This screening covered 8 crystals of two elements. Their shear modulus and elastic constant C33 were computed with PW91 in SIESTA and are collected in the table. Keep in mind that the mean atomic mass is taken from the formula and is not an output of the calculations.

| crystal | structure | mean atomic mass (u) | shear modulus (GPa) | C33 (GPa) |
|---|---|---|---|---|
| AlP | wurtzite | 28.98 | 45 | 168.9 |
| ZnO | wurtzite | 40.69 | 47 | 236.7 |
| GaP | wurtzite | 50.35 | 50 | 174.8 |
| YGa2 | P6/mmm | 76.12 | 52 | 96.7 |
| LaGa2 | P6/mmm | 92.79 | 51 | 101.7 |
| HfO2 | I4_1/amd | 70.16 | 42 | 226.7 |
| BP | wurtzite | 20.89 | 156 | 434.0 |
| InP | wurtzite | 72.90 | 31 | 120.2 |

At the two ends of the shear modulus range stand BP, at the top with 156 GPa, and InP, at the bottom with 31 GPa. No clear relation between mean atomic mass and shear modulus shows up in this table. In BP 156 GPa, AlP 45 GPa, GaP 50 GPa, InP 31 GPa, only one element changes down a group, yet the shear modulus neither rises nor falls throughout.